**Work function and surface energy of films that contain sulfur**

We calculated the work function and surface energy for 11 films that contain sulfur, using r2SCAN in VASP, and collected the results in the table that follows.

\begin{tabular}{lrrrr}
\hline
crystal & crystal structure & film & work function (eV) & surface energy (J/m²) \\
\hline
ZrSiS(100) & P4/nmm & 8.9 Å & 4.54 & 1.77 \\
Zr2S(11-20) & CdI2 type & 3.5 Å & 3.67 & 1.69 \\
V5S4(101) & I4/m & 11.8 Å & 3.79 & 1.62 \\
MgNb2S4(100) & Pnnm & 11.5 Å & 4.62 & 1.59 \\
Pd4S(100) & P-42\_1c & 5.1 Å & 5.10 & 1.07 \\
V3S4(0001) & P6\_3/m & 4.8 Å & 4.68 & 0.95 \\
YS(001) & rock salt & 16.4 Å & 2.22 & 0.68 \\
PbS(110) & rock salt & 6.3 Å & 4.40 & 0.66 \\
KBiS2(10-10) & R-3m & 10.8 Å & 4.48 & 0.62 \\
Cd3Se2S(001) & Immm & 17.7 Å & 5.15 & 0.58 \\
YTi2S4I(101) & P4/mmm & 4.1 Å & 4.54 & 0.30 \\
\hline
\end{tabular}

Of all the crystals here, the work function is largest for Cd3Se2S(001) (5.15 eV) and smallest for YS(001) (2.22 eV). Sorting by work function leaves the surface energies scattered, so for this set there is no clear link between them. For MgNb2S4(100) and V3S4(0001) the work function barely differs (4.62 eV, 4.68 eV), whereas the surface energy clearly does (1.59 J/m², 0.95 J/m²).